## The effective electron mass and band gap of crystals that contain potassium

Calculations with r2SCAN+rVV10 in VASP supplied the effective electron mass and band gap of the 8 crystals that contain potassium shown in the table. A relaxation with PBEsol preceded these calculations and supplied the crystal structures. The mean atomic mass is given by the composition alone and requires no calculation of the crystal.

\begin{tabular}{lrrrr}
\hline
crystal & structure & electron mass (mₑ) & mean atomic mass (u) & band gap (eV) \\
\hline
K2LiVS4 & Fddd & 1.659 & 33 & 1.8 \\
K2MnF4 & I4/mmm & 0.542 & 30 & 3.0 \\
KLiTa2O6 & Pmm2 & 0.491 & 50 & 2.6 \\
K2HBrO & P2\_1/m & 0.418 & 35 & 4.2 \\
K2BaS2 & P-3m1 & 0.357 & 56 & 3.1 \\
KInTe2 & I4/mcm & 0.273 & 102 & 1.3 \\
CsKY2Cd2N4 & I-42m & 0.251 & 63 & 0.5 \\
KAsS2 & R-3m & 0.237 & 45 & 1.3 \\
\hline
\end{tabular}

On the whole, the mean atomic mass falls as the effective electron mass rises, though the trend admits exceptions. K2BaS2 has a larger effective electron mass than KAsS2 (0.357 mₑ against 0.237 mₑ), yet its mean atomic mass is higher, at 56 u against 45 u. Of all entries, the largest effective electron mass belongs to K2LiVS4 (1.659 mₑ) and the smallest effective electron mass to KAsS2 (0.237 mₑ).